We consider here 13 films that contain cadmium, whose ionisation energy, band gap and electron affinity were computed with PBE in CP2K and are listed in the table that follows. Structural relaxation had been carried out in advance with PBEsol.

| crystal | crystal structure | film | ionisation energy (eV) | band gap (eV) | electron affinity (eV) |
|---|---|---|---|---|---|
| ZnCd2Te2S(11-20) | P3m1 | 4.3 Å | 5.5 | 2.31 | 3.175 |
| CdAs2O6(11-20) | P-31m | 9.8 Å | 7.6 | 1.46 | 6.140 |
| Mg2CdO3(010) | Immm | 8.9 Å | 4.9 | 1.89 | 3.061 |
| Cd2AsBr(11-20) | P3m1 | 8.3 Å | 4.9 | 0.41 | 4.485 |
| CdTe(110) | zinc blende | 11.5 Å | 5.2 | 1.51 | 3.666 |
| MnCd2S3(010) | Imm2 | 18.1 Å | 5.1 | 0.79 | 4.353 |
| CdS(10-10) | wurtzite | 7.2 Å | 5.9 | 1.68 | 4.202 |
| Zn4CdSe5(11-20) | R3m | 4.0 Å | 5.7 | 2.44 | 3.257 |
| V2CdO6(010) | C2/m | 7.1 Å | 7.0 | 2.28 | 4.707 |
| ZnCdO2(11-20) | R3m | 10.1 Å | 5.7 | 0.71 | 4.964 |
| HgCdTe2(11-20) | P3m1 | 4.6 Å | 5.3 | 2.04 | 3.263 |
| ZnCdAsI(11-20) | R3m | 4.4 Å | 5.6 | 2.45 | 3.160 |
| Zn3CdHgS5(11-20) | R3m | 3.9 Å | 6.0 | 2.33 | 3.666 |

A larger band gap tends to go with a smaller electron affinity in this table. Compare V2CdO6(010) with CdTe(110). With 2.28 eV against 1.51 eV, V2CdO6(010) has a larger band gap, yet its electron affinity of 4.707 eV is larger than the 3.666 eV of CdTe(110). A similar band gap does not guarantee a similar electron affinity: ZnCd2Te2S(11-20) (2.31 eV) and V2CdO6(010) (2.28 eV) have electron affinities of 3.175 eV and 4.707 eV respectively. Of the crystals in the table, ZnCdAsI(11-20) has the largest band gap, at 2.45 eV, and Cd2AsBr(11-20) the smallest, at 0.41 eV.